The table below lists the work function and density of states near the Fermi level of 12 films that contain aluminium, calculated with vdW-DF-cx in SIESTA. All calculations start from structures that had already been relaxed with PBEsol.

| crystal | crystal structure | film | work function (eV) | DOS within 0.2 eV of the Fermi level (states/eV per atom) |
|---|---|---|---|---|
| MnAlFe2(110) | Heusler | 4.0 Å | 4.559 | 1.447 |
| La5Zn2Al3Ge5(110) | – | 8 Å, Zn at the surface | 3.011 | 0.565 |
| Al2NiRu(110) | P4/mmm | 4.2 Å | 4.680 | 0.840 |
| Al3Ni(11-20) | R-3m | 8.4 Å | 4.038 | 0.406 |
| Al4RuMo(010) | Cmmm | 8.5 Å | 3.673 | 0.275 |
| LaAl3Au(100) | I4mm | 4.4 Å | 3.838 | 0.598 |
| TiNb4AlC2(11-20) | P-6m2 | 7.7 Å | 3.190 | 0.757 |
| Al4Ni3(001) | C2/m | 9.1 Å | 4.271 | 0.531 |
| TiAlCo2(110) | P4/mmm | 8.3 Å | 4.312 | 0.453 |
| Al2Cu(101) | I4/mcm | 3.8 Å | 4.320 | 0.510 |
| Mn3Al3Ir2(0001) | – | 8 Å, Al at the surface | 4.588 | 0.912 |
| Al3Pt2(10-10) | P-3m1 | 10.9 Å | 4.601 | 0.287 |

Looking at the work function, La5Zn2Al3Ge5(110) is at the low end of the table with 3.011 eV and Al2NiRu(110) at the high end with 4.680 eV. The density of states near the Fermi level does not follow the work function in any clear way here. Take Mn3Al3Ir2(0001) and Al3Pt2(10-10): their work function hardly differs (4.588 eV versus 4.601 eV), yet their density of states near the Fermi level is 0.912 states/eV per atom and 0.287 states/eV per atom.